The maximum atomic spin moments of 18 crystals of three elements were computed in VASP 6.6.1 at the PBE+U level and are listed here. The mean atomic mass column is derived from each formula rather than computed.

\begin{tabular}{lrr}
\hline
crystal & max. spin moment of an atom (μB) & mean atomic mass (u) \\
\hline
Li4MnO4 (Cmcm) & 3.0 & 16.30 \\
Li4CrF7 (F-43m) & 2.9 & 17.73 \\
Cr2S2O9 (Fdd2) & 1.2 & 24.01 \\
VFe2F9 (P-3m1) & 4.4 & 27.80 \\
Mn6FeO8 (C2/m) & 4.5 & 34.23 \\
Fe4As2O9 (P2\_1/c) & 4.3 & 34.48 \\
EuTi4O9 (Pmmn) & 6.7 & 34.82 \\
Rb3FeO3 (C2/m) & 4.1 & 51.46 \\
Rb3NiO3 (P2\_1/c) & 2.0 & 51.87 \\
La3Mn2O7 (Cmcm) & 4.3 & 53.22 \\
Gd2Ni17Si9 (Fmmm) & 6.9 & 55.89 \\
Cs2CoF4 (I4/mmm) & 2.8 & 57.25 \\
Eu2CoC4 (Ibam) & 6.7 & 58.70 \\
EuSb2S4 (Pnma) & 6.7 & 74.82 \\
Gd2Ga9Ru5 (I4/mmm) & 6.9 & 90.46 \\
SrEu9Si6 (I4/m) & 6.8 & 101.49 \\
Ba5Eu4Mg4 (I4/m) & 6.8 & 107.05 \\
Gd3Pt8Sn3 (Pnnm) & 6.9 & 170.61 \\
\hline
\end{tabular}

- For Fe4As2O9, the mean atomic mass is 34.48 u and the maximum atomic spin moment 4.3 μB. For EuTi4O9, these are 34.82 u and 6.7 μB, close in the first but not in the second.
- The mean atomic mass and the maximum atomic spin moment mostly rise together across the table.
- Cs2CoF4 and Mn6FeO8 run against this tendency: Cs2CoF4 has the higher mean atomic mass (57.25 u against 34.23 u), yet its maximum atomic spin moment is smaller, 2.8 μB against 4.5 μB.
- Averaged over the 5 crystals that contain europium, the maximum atomic spin moment is 6.7 μB, against 4.2 μB for the rest.